## Computed electron affinity, band gap and ionisation energy of films that contain antimony

The electron affinity, band gap and ionisation energy shown here for 10 films that contain antimony come from r2SCAN+D3(BJ) calculations run in VASP. Structures used here come from an earlier relaxation with PBEsol.

```
crystal            crystal structure                    film  electron affinity (eV)  band gap (eV)  ionisation energy (eV)
Al2InSbAs2(100)                 Imm2                   8.4 Å                     4.0          1.215                    5.22
Cd4SbPCl2(11-20)                   –  9 Å, Sb at the surface                     4.1          1.080                    5.22
BiSbTeO2(101)                      –  8 Å, Sb at the surface                     3.7          1.239                    4.99
GaInSb2(11-20)                  P3m1                   8.9 Å                     3.8          1.133                    4.96
Sb4Te3Se3(010)                  C2/m                   8.3 Å                     4.1          0.828                    4.94
Ga3SbAs2(100)                  I-4m2                   8.2 Å                     3.9          0.921                    4.86
In3SbP2(010)                    Imm2                  12.9 Å                     4.0          0.813                    4.78
YbMg2Sb2(0001)                 P-3m1                  22.2 Å                     2.6          1.331                    3.90
LaZnSbO(100)                       –  8 Å, Sb at the surface                     2.3          0.767                    3.07
La2Zn2BiSbO2(100)                  –  8 Å, Bi at the surface                     2.4          0.456                    2.88
```

The 3 crystals that contain oxygen have a mean electron affinity of 2.8 eV, the others one of 3.8 eV. Crystals with a larger electron affinity mostly have a higher ionisation energy as well. Not every pair follows this. For In3SbP2(010), the electron affinity is larger than for BiSbTeO2(101) (4.0 eV against 3.7 eV), but the ionisation energy is lower (4.78 eV against 4.99 eV).